### Results for crystals that contain palladium: volume per atom and Poisson's ratio

The table below lists the volume per atom and Poisson's ratio of 11 crystals that contain palladium. All values were calculated with EAM in LAMMPS.

| crystal | structure | volume per atom (Å³) | Poisson's ratio |
|---|---|---|---|
| ZrPd5 | F-43m | 16.5 | 0.3831 |
| Ag2AuPd | Pmm2 | 16.3 | 0.3768 |
| AgPd | P4/mmm | 15.7 | 0.3742 |
| FeAgPd6 | P4/mmm | 14.6 | 0.3774 |
| FeCoPd2 | I-4m2 | 13.2 | 0.3705 |
| CoNi2Pd3 | Amm2 | 13.2 | 0.3671 |
| NiPd | I4_1/amd | 13.1 | 0.3672 |
| Fe2CoPd | P-6m2 | 12.4 | 0.3704 |
| FeCo2Pd | C2/m | 12.1 | 0.3715 |
| Fe3CoNiPd | Amm2 | 12.1 | 0.3603 |
| Co5Pd | R32 | 11.8 | 0.3604 |

The Poisson's ratio ranges from 0.3603 for Fe3CoNiPd to 0.3831 for ZrPd5. Across most of the table, the crystals with a larger volume per atom are also the ones with a higher Poisson's ratio. One exception is CoNi2Pd3 compared with FeCo2Pd: its volume per atom is larger, 13.2 Å³ against 12.1 Å³, but its Poisson's ratio of 0.3671 is lower than the 0.3715 of FeCo2Pd. Among the crystals, 6 contain cobalt. Their mean Poisson's ratio is 0.3667, compared with 0.3757 for the remaining ones.